For 11 crystals of three elements, the net spin moments per atom were calculated with PW91 using SIESTA, and the results are given below. A prior relaxation with PBE provided the crystal structures for these calculations. The mean atomic mass requires no calculation beyond the formula itself.

```json
[
  {"crystal": "MnNiO3 (R-3)", "net moment per atom (μB)": 1.0, "mean atomic mass (u)": 32},
  {"crystal": "MnGa2S4 (I-4)", "net moment per atom (μB)": 0.7, "mean atomic mass (u)": 46},
  {"crystal": "TaVO4 (Cmmm)", "net moment per atom (μB)": 0.3, "mean atomic mass (u)": 49},
  {"crystal": "Fe2Co3Ni3 (P-4m2)", "net moment per atom (μB)": 1.5, "mean atomic mass (u)": 58},
  {"crystal": "Co4NiRh (Cm)", "net moment per atom (μB)": 1.4, "mean atomic mass (u)": 66},
  {"crystal": "V6AuSi (Pm-3)", "net moment per atom (μB)": 0.0, "mean atomic mass (u)": 66},
  {"crystal": "Fe2Ni9Pt (P-3m1)", "net moment per atom (μB)": 1.0, "mean atomic mass (u)": 70},
  {"crystal": "FeCo2Pd (P4mm)", "net moment per atom (μB)": 1.7, "mean atomic mass (u)": 70},
  {"crystal": "MnAlAu2 (Heusler)", "net moment per atom (μB)": 1.0, "mean atomic mass (u)": 119},
  {"crystal": "FeCuPt2 (P4/mmm)", "net moment per atom (μB)": 1.0, "mean atomic mass (u)": 127},
  {"crystal": "Ni2Pd2Pt3 (R3m)", "net moment per atom (μB)": 0.4, "mean atomic mass (u)": 131}
]
```

In this table, net spin moment per atom and mean atomic mass show no clear relation. For the 3 crystals that contain cobalt, the mean net spin moment per atom comes to 1.5 μB. The remaining crystals average 0.7 μB.